Point defects in crystals that contain silicon: change in volume per atom and distance to the site's neighbours

We run GFN1-xTB calculations in tblite on 15 point defects in crystals that contain silicon and collect their change in volume per atom and distance to the site's neighbours in the table below.

```
crystal     crystal structure                                                                  defect  change in volume (%)  mean distance to neighbours (Å)
Si2Sn                      Cm                                              In-doped, cell of 36 atoms                 −0.64                           2.7178
SiGe4Sn                  P3m1                                              In-doped, cell of 36 atoms                  0.01                           2.6989
Si4Ge3Sn                 P3m1                                              Bi-doped, cell of 32 atoms                  0.75                           2.6719
Si4Ge7Sn                 P3m1                                              Sb-doped, cell of 36 atoms                  1.04                           2.6719
Si5Ge6Sn                 P3m1                                              Bi-doped, cell of 48 atoms                  0.55                           2.6705
Si5Sn3                   Amm2                                              Ga-doped, cell of 32 atoms                 −1.81                           2.6452
Co4Si3Ge                   R3                                              Sn-doped, cell of 32 atoms                 −0.12                           2.6193
Si3Ge5Sn2                 R3m                                              As-doped, cell of 30 atoms                 −0.49                           2.5426
Si7Sn                   P-4m2                                              Ga-doped, cell of 32 atoms                  0.85                           2.5385
Si3Sn                    P2/m                                                                 4.17% P                 −3.10                           2.4946
SiGe                    P-6m2                      4.17% Al, +0.8% biaxial strain in the (0001) plane                  0.39                           2.4781
Si3Ge                    Amm2  As-doped, +0.75% biaxial strain in the (11-20) plane, cell of 32 atoms                  0.19                           2.4740
Si3Ge5Sn3C               P3m1                                                                6.67% Al                  0.52                           2.4646
SiGe5C2                 P-42m                                              Al-doped, cell of 32 atoms                  0.79                           2.4130
Si7SnC8                   R3m                                                                 4.17% B                  0.86                           2.0148
```

The distance to the site's neighbours runs from 2.0148 Å for Si7SnC8 with 4.17% B up to 2.7178 Å for In-doped Si2Sn. If we plot change in volume per atom against distance to the site's neighbours for these crystals, we get no clear pattern. The distance to the site's neighbours doesn't separate Bi-doped Si4Ge3Sn from Ga-doped Si5Sn3 (2.6719 Å against 2.6452 Å), but the change in volume per atom does: 0.75 % against −1.81 %.